Crystals of space group P-6m2 that contain oxygen: density, formation energy and mean nearest-neighbour distance

The following table gives density, formation energy and mean nearest-neighbour distance for each of 11 crystals of space group P-6m2 that contain oxygen, as calculated at the MACE-MPA-0+D3(BJ) level in MACE 0.3.16.

```
crystal    density (g/cm³)  formation energy (eV/atom)  mean nearest-neighbour distance (Å)
Al2CO                  3.2                       -1.33                               2.0026
Ga2InCuO4              6.5                       -1.55                               1.9848
Na3AgC2O6              3.3                       -1.65                               1.6924
AlGaAg2O4              6.7                       -1.77                               2.0073
MgIn2SiO6              5.4                       -2.15                               1.9191
Sc2ZnSnO6              5.0                       -2.55                               2.0237
MgAl2SiO6              3.5                       -2.72                               1.8001
Sc2AlBiO6              5.4                       -2.77                               2.0422
YSc2AlO6               4.0                       -3.41                               2.0221
LuSc2AlO6              5.4                       -3.51                               2.0080
Y2ScAlO6               4.5                       -3.60                               2.0149
```

Of all entries, Al2CO shows the lowest density, 3.2 g/cm³, and AlGaAg2O4 the highest, 6.7 g/cm³. The density does not follow the mean nearest-neighbour distance in any evident way for this set of crystals.